### Crystals of space group P2_1/c compared by minimum direct gap, effective hole mass, effective electron mass and mean nearest-neighbour distance

The table below lists the minimum direct gap, effective hole mass, effective electron mass and mean nearest-neighbour distance of 12 crystals of space group P2_1/c, calculated with r2SCAN+D3(BJ) in the unnamed plane-wave code.

```
crystal,minimum direct gap (eV),hole mass (mₑ),electron mass (mₑ),mean nearest-neighbour distance (Å)
ZnGe2H6,3.2,1.09,0.45,1.631
C5Br4,2.1,1.79,1.66,1.611
As2TeH4C,1.5,3.76,1.03,1.596
ZnSi2H6,3.2,1.38,0.50,1.589
H3C4S3N,0.8,1.04,0.79,1.352
C5F4,3.3,8.57,6.96,1.339
SnH20Se2C8Cl4,3.1,2.97,1.74,1.333
ZnH10C10N2F4,3.0,3.47,2.58,1.226
H2C4NO,3.3,2.46,2.90,1.219
MgH6C2,4.2,2.16,0.47,1.216
CdH6C2,4.2,1.37,0.99,1.207
H4CSN2,4.8,3.34,1.06,1.142
```

By and large, minimum direct gap decreases as mean nearest-neighbour distance increases across these crystals. One exception: ZnGe2H6 has the larger mean nearest-neighbour distance (1.631 Å against 1.352 Å for H3C4S3N), yet its minimum direct gap (3.2 eV) is larger than that of H3C4S3N (0.8 eV). Another departure from the trend involves ZnSi2H6 and ZnH10C10N2F4. Although the mean nearest-neighbour distance of ZnSi2H6 is larger (1.589 Å versus 1.226 Å), its minimum direct gap of 3.2 eV is larger than the value of 3.0 eV for ZnH10C10N2F4. Close in mean nearest-neighbour distance (1.352 Å vs. 1.339 Å), H3C4S3N and C5F4 still differ clearly in minimum direct gap: 0.8 eV against 3.3 eV. Mean nearest-neighbour distance ranges from 1.142 Å for H4CSN2 up to 1.631 Å for ZnGe2H6.